# Calculated transverse speed of sound, density and Young's modulus of crystals that contain gallium

UPET calculations at the PET-OMAD-S level gave the transverse speed of sound, density and Young's modulus of 7 crystals that contain gallium shown in the table.

| crystal | transverse speed of sound (km/s) | density (g/cm³) | Young's modulus (GPa) |
|---|---|---|---|
| GaB3P4 (P-43m) | 5.25 | 3.48 | 233 |
| GaInS2 (Pmn2_1) | 2.16 | 4.83 | 55 |
| LiGaC (half-Heusler) | 4.92 | 4.89 | 271 |
| AlGaIn2As4 (P3m1) | 2.38 | 5.10 | 75 |
| GaIn3Sb3P (Pmm2) | 2.01 | 5.50 | 57 |
| GaCuTe2 (I-42d) | 1.93 | 5.99 | 59 |
| GaIr (CsCl type) | 2.14 | 15.80 | 195 |

Crystals with a higher density mostly have a lower transverse speed of sound. One exception is LiGaC. Its density is higher than that of GaInS2 (4.89 g/cm³ against 4.83 g/cm³), but its transverse speed of sound, 4.92 km/s, is higher than that of GaInS2, 2.16 km/s. The density of GaInS2 is 4.83 g/cm³ and that of LiGaC is 4.89 g/cm³, almost equal. Their transverse speeds of sound differ clearly, 2.16 km/s against 4.92 km/s.